What follows is a table of densities of states near the Fermi level for 10 crystals of space group P2/m, computed with VASP 6.6.1 at the r2SCAN+rVV10 level. The calculations start from crystal structures that had previously been relaxed with r2SCAN+D3(BJ). The mean atomic mass in the table is not a result of the calculations but follows directly from the chemical formula.

```
crystal,mean atomic mass (u),DOS within 0.2 eV of the Fermi level (states/eV per atom)
VSbS4,50,0.384
ZrNbTe2S2,84,0.517
TaPtS4,84,0.529
HfSnSe2S2,87,0.096
HfNbSe4,98,0.407
HfTaTe2S2,113,0.442
TaPtSe4,115,0.510
TiPtTe4,126,0.522
HfPtTe4,147,0.267
TaPtTe4,148,0.559
```

The densities of states near the Fermi level do not follow the mean atomic masses in any clear way across this set.